# Mean nearest-neighbour distance and energy above the bulk for a set of sheets that contain selenium

For 14 sheets that contain selenium, mean nearest-neighbour distance and energy above the bulk were calculated with MACE at the MACE-MPA-0+D3(BJ) level, and the results are collected below.

```
crystal               form  mean nearest-neighbour distance (Å)  energy above the bulk (J/m²)
Bi2Se3            2 layers                               2.9047                         0.372
Sb2TeSe2          3 layers                               2.9044                         0.442
ZrSe2             4 layers                               2.6924                         0.446
ZrHf3Se8      single layer                               2.6805                         0.433
GeSn3Se8      single layer                               2.6638                         0.386
In4Se3S       single layer                               2.6208                         0.298
MgIn2Se4      single layer                               2.5849                         0.279
GaIn2Se2S     single layer                               2.5477                         0.282
Al2GaInTeSe3  single layer                               2.5058                         0.246
WMo2Se3S3     single layer                               2.4489                         0.526
Mo3Se2S4      single layer                               2.4375                         0.545
Mo2SeS3           2 layers                               2.4290                         0.560
Cd2AsPSe6     single layer                               2.3868                         0.342
AgSbP2Se6     single layer                               2.3430                         0.318
```

Among these crystals, Mo2SeS3 has the highest energy above the bulk (0.560 J/m²) and Al2GaInTeSe3 the lowest (0.246 J/m²). No clear connection between energy above the bulk and mean nearest-neighbour distance appears in these results. Taking the 3 crystals that contain molybdenum separately, their mean energy above the bulk is 0.544 J/m², and that of the others 0.349 J/m².